Surface energy, electron affinity and band gap of films with (11-20) faces

Calculated surface energy, electron affinity and band gap of 14 films with (11-20) faces are given below. Method: PBEsol. Program: SIESTA 5.4.2.

| crystal | crystal structure | film | surface energy (J/m²) | electron affinity (eV) | band gap (eV) |
|---|---|---|---|---|---|
| HgZnTe2(11-20) | P3m1 | 4.5 Å | 0.3 | 3.0 | 2.53 |
| GaInSbP(11-20) | P3m1 | 8.4 Å | 0.5 | 3.7 | 1.19 |
| Ga2PN(11-20) | P3m1 | 5.3 Å | 0.7 | 4.3 | 1.05 |
| InAgO2(11-20) | R-3m | 6.6 Å | 1.0 | 4.6 | 0.60 |
| Si9C(11-20) | R3m | 3.7 Å | 1.0 | 4.4 | 0.63 |
| Si2GeSnC2(11-20) | P3m1 | 3.5 Å | 0.9 | 4.1 | 0.56 |
| AgHF2(11-20) | R-3m | 7.4 Å | 0.3 | 4.1 | 1.99 |
| Al3InN4(11-20) | P3m1 | 4.8 Å | 2.1 | 4.1 | 1.16 |
| Sc2CS(11-20) | P3m1 | 5.6 Å | 1.0 | 2.0 | 1.12 |
| Al2Ga3P5(11-20) | R3m | 5.8 Å | 1.0 | 5.0 | 0.34 |
| GaInP2(11-20) | P3m1 | 6.0 Å | 0.7 | 4.4 | 1.05 |
| Ca2NCl(11-20) | P-3m1 | 3.6 Å | 0.8 | 0.7 | 1.34 |
| AlAs(11-20) | wurtzite | 6.0 Å | 0.8 | 4.4 | 0.96 |
| In4As2PN(11-20) | R3m | 6.1 Å | 0.6 | 4.4 | 0.53 |

Crystals with a larger electron affinity mostly have a smaller band gap. Compare GaInP2(11-20) and Si2GeSnC2(11-20): electron affinity 4.4 eV against 4.1 eV, band gap 1.05 eV against 0.56 eV. Here the larger electron affinity comes with a band gap that is larger. The same departure occurs for AgHF2(11-20) relative to Sc2CS(11-20): with electron affinity at 4.1 eV against 2.0 eV, the band gap of AgHF2(11-20) is larger, at 1.99 eV against 1.12 eV. Band gap ranges from 0.34 eV for Al2Ga3P5(11-20) to 2.53 eV for HgZnTe2(11-20).